**Band gaps, crystals of space group P3m1**

Calculated with revPBE in GPAW: band gaps for 10 crystals of space group P3m1. Structures were relaxed beforehand with r2SCAN. The mean atomic mass is fixed by the formula and is not a result of the runs.

| crystal | band gap (eV) | mean atomic mass (u) |
|---|---|---|
| Al2BN3 | 4.47 | 17.80 |
| SiC | 2.01 | 20.05 |
| Si7GeC8 | 1.89 | 22.83 |
| Sc2BN3 | 1.73 | 23.79 |
| HfSiC2 | 1.00 | 57.65 |
| Si7SnC8 | 0.91 | 25.71 |
| SrAlSiH | 0.71 | 35.92 |
| ZrSi7C8 | 0.68 | 23.99 |
| MgHg5Se3S3 | 0.00 | 113.36 |
| ZrSi3Ge2C2 | 0.00 | 43.10 |

Crystals with a larger band gap mostly have a lower mean atomic mass, with some exceptions. Compare HfSiC2 and ZrSi7C8. HfSiC2 has a larger band gap (1.00 eV vs 0.68 eV), but its mean atomic mass is higher: 57.65 u vs 23.99 u.